Crystals of space group Cm that contain sulfur compared by longitudinal speed of sound, lattice parameter c, density and shear modulus

Here we have 9 crystals of space group Cm that contain sulfur, and for each one the longitudinal speed of sound, lattice parameter c, density and shear modulus were calculated with r2SCAN, using the unnamed plane-wave code.

```
crystal,longitudinal speed of sound (km/s),c (Å),density (g/cm³),shear modulus (GPa)
ZnCd3Te2SeS,3.647,6.14,5.4,17
ZnHg2Te2S,3.188,6.18,7.0,18
ZnGaCuS3,5.521,6.54,4.3,37
Cu2HgGeTeSeS2,3.958,6.81,6.1,24
Cu2HgSnTeSeS2,3.820,7.02,6.1,22
CdCu2PbTeS3,3.814,7.05,5.8,19
Hg4SeS3,3.122,7.33,7.5,14
Hg2SeS,3.039,7.41,7.7,13
Hg4Se3S,2.984,7.49,7.8,13
```

Looking across the table, a higher longitudinal speed of sound tends to come with a higher shear modulus. The tendency does not hold for every pair. ZnCd3Te2SeS has the higher longitudinal speed of sound (3.647 km/s against 3.188 km/s for ZnHg2Te2S), yet its shear modulus of 17 GPa is lower than that of ZnHg2Te2S, at 18 GPa. If you run down the column, ZnGaCuS3 has the highest longitudinal speed of sound at 5.521 km/s, and Hg4Se3S has the lowest at 2.984 km/s. These calculations don't tell us whether all of these crystals can actually be made, and some of them exist only on paper.